The values in the following table, the net spin moment per atom and volume per atom of 9 crystals that contain gallium, were obtained from PBE calculations in VASP.

| crystal | net moment per atom (μB) | volume per atom (Å³) |
|---|---|---|
| Mn2GaCu3 (P6_3/mmc) | 0.00 | 13.4 |
| Mn5Ga2C3 (R3m) | 0.00 | 10.7 |
| Lu2Ga8Ni (P4/mmm) | 0.00 | 17.8 |
| AlGa2InCu2O8 (Pm) | 0.14 | 11.2 |
| CaMnGa3 (P4/mmm) | 0.19 | 18.8 |
| LaCrGa4 (Pmma) | 0.39 | 19.4 |
| Ca7Mn4Ga4Sn9 (P4/m) | 0.46 | 24.3 |
| Ba2Mn3Ga2Fe12 (R-3m) | 1.40 | 14.4 |
| NdGa (Cmcm) | 1.83 | 26.9 |

The net spin moment per atom and the volume per atom largely go together: a larger net spin moment per atom usually comes with a larger volume per atom. Not every pair fits, however. Compared with Lu2Ga8Ni, AlGa2InCu2O8 has the larger net spin moment per atom, 0.14 μB against 0.00 μB, and still its volume per atom of 11.2 Å³ is smaller than the 17.8 Å³ of Lu2Ga8Ni. The comparison of Ba2Mn3Ga2Fe12 and CaMnGa3 gives one more exception, because Ba2Mn3Ga2Fe12 has the larger net spin moment per atom (1.40 μB against 0.19 μB) and still a volume per atom that is smaller, namely 14.4 Å³ for Ba2Mn3Ga2Fe12 compared with 18.8 Å³ for CaMnGa3. At 26.9 Å³, the volume per atom of NdGa is the largest in the table. At the other end stands Mn5Ga2C3, whose volume per atom of 10.7 Å³ is the smallest.